**Mean nearest-neighbour distance, formation energy and minimum optical phonon frequency across crystals that contain gold**

Here are 6 crystals that contain gold with their mean nearest-neighbour distance, formation energy and minimum optical phonon frequency. The values come from MACE-MPA-0 calculations run in MACE.

| crystal | mean nearest-neighbour distance (Å) | formation energy (eV/atom) | min. optical phonon at Γ (cm⁻¹) |
|---|---|---|---|
| AgAuO2 (P-3m1) | 2.32 | 0.041 | -193 |
| KEuAl2Au2 (Cm) | 2.82 | -0.348 | 49 |
| CuAuSnBi (P2/m) | 2.75 | -0.052 | 30 |
| CoAuGe2 (Pmn2_1) | 2.46 | 0.017 | 41 |
| AlAuO2 (P3m1) | 1.90 | -1.533 | -35 |
| AlAuSe2 (I-42d) | 2.49 | -0.481 | -28 |

There is a general tendency for the mean nearest-neighbour distance to be larger where the minimum optical phonon frequency is higher, with some exceptions. A case that breaks the pattern is CoAuGe2. Its minimum optical phonon frequency is higher than that of CuAuSnBi (41 cm⁻¹ vs. 30 cm⁻¹), and still its mean nearest-neighbour distance is smaller, 2.46 Å against 2.75 Å for CuAuSnBi. KEuAl2Au2 has the highest minimum optical phonon frequency in the table (49 cm⁻¹), and AgAuO2 has the lowest minimum optical phonon frequency (-193 cm⁻¹). Quick note on reading the table: a negative frequency there is really an imaginary one, and it means the structure is not stable in this form.